## Minimum direct gap, effective electron mass, mean nearest-neighbour distance and density of crystals of space group Cm

Below are 7 crystals of space group Cm. For each one the table gives the minimum direct gap, effective electron mass, mean nearest-neighbour distance and density, as calculated with AM05 in VASP.

```
crystal       minimum direct gap (eV)  electron mass (mₑ)  mean nearest-neighbour distance (Å)  density (g/cm³)
Y2AlIn3N6                        0.66                 0.1                                2.186             6.96
Na3Tl2Ag3Se4                     1.15                 0.6                                2.717             5.82
In2SiGeO7                        2.52                 0.3                                1.763             5.32
Y2AlGa3N6                        1.84                 0.3                                1.973             5.30
YAl2InN4                         2.01                 0.2                                1.962             4.85
Ga2SiGeO7                        2.82                 0.3                                1.719             4.79
Al2SiGeO7                        3.76                 0.5                                1.704             3.82
```

There is a general tendency for the mean nearest-neighbour distance to be smaller in crystals whose minimum direct gap is larger. Exceptions exist. For Na3Tl2Ag3Se4, the minimum direct gap is 1.15 eV and the mean nearest-neighbour distance 2.717 Å, for Y2AlIn3N6 they are 0.66 eV and 2.186 Å, so the minimum direct gap of Na3Tl2Ag3Se4 is larger while its mean nearest-neighbour distance is larger. Splitting the table, the 3 entries that contain germanium come out at a mean minimum direct gap of 3.03 eV, compared with 1.42 eV for the remainder.